Calculated distance to the site's neighbours and change in volume per atom of point defects in crystals that contain oxygen

Listed below are 14 point defects in crystals that contain oxygen together with their distance to the site's neighbours and change in volume per atom, as calculated in MACE at the MACE-MPA-0 level.

```
crystal,crystal structure,defect,mean distance to neighbours (Å),change in volume (%)
NaLiTa2O6,R3,"K-doped, cell of 40 atoms",2.633,2.494
SrSiO3,cubic perovskite,"Bi-doped, cell of 40 atoms",2.315,17.386
Cu2O,P4_2/nnm,"25% F, +1.2% biaxial strain in the (001) plane",2.300,-0.148
AlGaCu2O4,P-6m2,16.7% Cd,2.264,3.231
RhIr3O8,Cmmm,"Cl-doped, cell of 24 atoms",2.215,3.800
BeO,P4_2/mnm,"Sb-doped, cell of 64 atoms",2.156,4.112
IrO2,P4_2/mnm,"S-doped, cell of 24 atoms",2.129,3.652
AgO,P4_2/mmc,6.25% Li,2.090,-2.051
BaSrHf2O6,Cmmm,16.7% N,2.087,1.492
La2Zr2O7,Fd-3m,"Ga-doped, cell of 44 atoms",2.060,-0.805
MgTiO3,R-3,12.5% Nb,2.033,0.844
Ba2TiNbO6,P4/mmm,"N-doped, cell of 40 atoms",1.986,1.290
BPO4,I-4,"Sn-doped, cell of 30 atoms",1.946,6.085
LaBO3,P2_1/m,"N-doped, cell of 30 atoms",1.425,1.557
```

Of the crystals listed, K-doped NaLiTa2O6 has the largest distance to the site's neighbours (2.633 Å) and N-doped LaBO3 the smallest (1.425 Å). The change in volume per atom and the distance to the site's neighbours show no obvious connection across these crystals.